## Table of lattice parameters a for crystals with the cubic Laves structure

For 8 crystals with the cubic Laves structure, we calculated the lattice parameters a with AM05, running Quantum ESPRESSO. Here is what came out. We did not calculate the mean atomic mass. It is simply worked out from the formula.

```
crystal	a (Å)	mean atomic mass (u)
TaNb2	7.567	122.25
TaV2	7.047	94.28
TaBe2	6.480	66.32
ZrTa2	7.780	151.04
LaSc2	8.896	76.27
Au2Pb	7.949	200.38
HfTa2	7.743	180.13
LaMg2	8.709	62.51
```

The lattice parameter a ranges from 6.480 Å for TaBe2 up to 8.896 Å for LaSc2. We see no clear relation between the lattice parameter a and the mean atomic mass in this table.